**Results for point defects in crystals that contain cobalt: maximum atomic spin moment and density of states near the Fermi level**

Below are the maximum atomic spin moment and density of states near the Fermi level of 10 point defects in crystals that contain cobalt. None of these values is measured: each was calculated with WC, using FLEUR MaX-R8.1. The crystal structures had been relaxed with PBEsol before these calculations were carried out.

\begin{tabular}{lrrrr}
\hline
crystal & crystal structure & defect & max. spin moment of an atom (μB) & DOS within 0.4 eV of the Fermi level (states/eV per atom) \\
\hline
Fe3Co2Ni & P4/mmm & 16.7\% Pt & 2.90 & 0.942 \\
Al2CoNi & P4/mmm & Zn-doped, cell of 32 atoms & 0.48 & 0.486 \\
CoSi & CsCl type & 12.5\% In & 0.00 & 0.768 \\
Fe2Co3Ni3 & P-4m2 & 16.7\% Li & 2.68 & 0.921 \\
Co & fcc & Zn-doped, cell of 27 atoms & 1.69 & 1.095 \\
Co4WMo & F-43m & 25\% Mn & 1.63 & 1.294 \\
FeCoB & Ima2 & 25\% C & 1.87 & 0.862 \\
Ti3AlCo4 & Im-3m & Sn-doped, cell of 32 atoms & 0.65 & 0.883 \\
Co3RuSi4 & R3 & 25\% Al & 0.39 & 0.631 \\
CoCu4 & C2/m & 12.5\% Ni & 1.47 & 0.790 \\
\hline
\end{tabular}

On the whole, the maximum atomic spin moment is larger where the density of states near the Fermi level is higher. Co4WMo with 25% Mn and Fe2Co3Ni3 with 16.7% Li go against this tendency. The density of states near the Fermi level is higher for Co4WMo with 25% Mn (1.294 states/eV per atom) than for Fe2Co3Ni3 with 16.7% Li (0.921 states/eV per atom), whereas the maximum atomic spin moment of Co4WMo with 25% Mn, 1.63 μB, is smaller than that of Fe2Co3Ni3 with 16.7% Li, 2.68 μB. Fe3Co2Ni with 16.7% Pt has the largest maximum atomic spin moment in the table, at 2.90 μB, whereas the smallest maximum atomic spin moment belongs to CoSi with 12.5% In, at 0.00 μB. The 3 crystals that contain iron have a mean maximum atomic spin moment of 2.48 μB, compared with 0.90 μB for the others.